### Formation energy and minimum optical phonon frequency, crystals that contain aluminium

Formation energy and minimum optical phonon frequency of 11 crystals that contain aluminium, from PBEsol calculations in GPAW.

| crystal | formation energy (eV/atom) | min. optical phonon at Γ (cm⁻¹) |
|---|---|---|
| LaAlO3 (cubic perovskite) | -3.375 | 147.8 |
| Al2O3 (R3m) | -2.954 | 223.7 |
| Al2PtRh (P4/mmm) | -0.989 | 103.3 |
| Ta2Al3Ir (P6_3/mmc) | -0.556 | 53.5 |
| NaAlCd2Te4 (I-42m) | -0.482 | 29.4 |
| Al3In2AsP4 (Imm2) | -0.411 | 59.4 |
| AlGa3SbAs3 (P3m1) | -0.232 | 41.0 |
| AlFe3C (Pm-3m) | -0.204 | 170.2 |
| TiAl3 (P4/mmm) | -0.176 | 104.0 |
| Al3Bi2As (P3m1) | -0.022 | 30.6 |
| VAlC2 (P6_3mc) | 0.193 | 116.9 |

Here, knowing formation energy says little about minimum optical phonon frequency.